This table holds calculated minimum direct gaps for 11 crystals of space group P3m1. The method was PBEsol, and the program was PySCF 2.15.1. The crystal structures were relaxed beforehand with LDA. Mean atomic masses come from the formulas, not from the calculations.

```
crystal   mean atomic mass (u)  minimum direct gap (eV)
Cd2TeSe                    108                    0.197
Zn5HgTe6                   108                    0.754
Zn5HgSe6                    83                    0.356
LuInN2                      79                    1.003
Zn5HgS6                     60                    0.973
YInN2                       58                    0.731
GaInN2                      53                    0.375
ScInN2                      47                    1.529
InAlN2                      42                    1.045
ScAlInN3                    38                    2.199
GaAl3N4                     26                    3.511
```

Minimum direct gap and mean atomic mass tend to move in opposite directions in this table. The tendency fails for LuInN2 and GaInN2: minimum direct gap 1.003 eV against 0.375 eV, mean atomic mass 79 u against 53 u. The crystal with the larger minimum direct gap, LuInN2, has the higher mean atomic mass. Split by whether they contain aluminium, the crystals give mean minimum direct gaps of 2.252 eV for the 3 that do and 0.740 eV for the others.